### Electron affinity, band gap and ionisation energy for a set of films with (010) faces

The table lists the electron affinity, band gap and ionisation energy of 19 films with (010) faces, calculated with HSE06 in VASP 6.6.1. The crystal structures had been relaxed beforehand with a different method, PBE.

```
crystal            crystal structure                    film  electron affinity (eV)  band gap (eV)  ionisation energy (eV)
SiGeO4(010)                     Cmmm                  12.4 Å                     5.2           3.77                   8.998
Al4SbAsP2(010)                    Cm                   4.1 Å                     3.5           2.68                   6.148
Mg3ZnO4(010)                    C2/m                   7.6 Å                     2.9           2.74                   5.661
HfPbS3(010)                     Pnma                   3.8 Å                     3.8           3.27                   7.032
Na2LaLuS4(010)                  C2/m                  10.1 Å                     2.3           3.02                   5.312
GaIn2SbAs2(010)                 Imm2                  13.1 Å                     3.9           1.07                   4.941
Y3Sc2InN6(010)                     –   7 Å, Y at the surface                     2.1           1.86                   3.941
YScInN3(010)                       –   7 Å, Y at the surface                     2.2           2.28                   4.466
BiSeI(010)                      Pnma                   4.2 Å                     3.8           2.78                   6.567
Sc2BiN3(010)                    Immm                   7.2 Å                     2.8           0.94                   3.723
Al4InAs2P3(010)                   Cm                   8.0 Å                     3.9           2.05                   5.962
ScAlGaN3(010)                   Imm2                   6.6 Å                     2.1           3.04                   5.095
AlGa2Sb2As(010)                 Imm2                   8.6 Å                     3.7           1.40                   5.089
Mg2ZnCdO4(010)                    Cm                   8.4 Å                     3.6           3.07                   6.680
TiO2(010)                       Pnma                   3.8 Å                     3.7           5.17                   8.901
Lu2YSc3In3N9(010)                  –  7 Å, Lu at the surface                     2.4           2.26                   4.634
In3AsP2(010)                    Imm2                  12.8 Å                     4.0           1.42                   5.427
KCdCl3(010)                     Pnma                   8.1 Å                     3.0           5.07                   8.114
La2YSc3In3N9(010)                  –  7 Å, La at the surface                     1.7           2.14                   3.876
```

The largest band gap in the table belongs to TiO2(010), at 5.17 eV, and the smallest band gap to Sc2BiN3(010), at 0.94 eV. The band gap mostly increases with the ionisation energy, so a higher ionisation energy usually means a larger band gap. A departure from this pattern appears for In3AsP2(010) and YScInN3(010). The ionisation energy is higher for In3AsP2(010) (5.427 eV) than for YScInN3(010) (4.466 eV), yet the band gap is smaller for In3AsP2(010) (1.42 eV) than for YScInN3(010) (2.28 eV). Separating the 4 crystals that contain oxygen from the rest gives mean band gap values of 3.69 eV and 2.35 eV, respectively.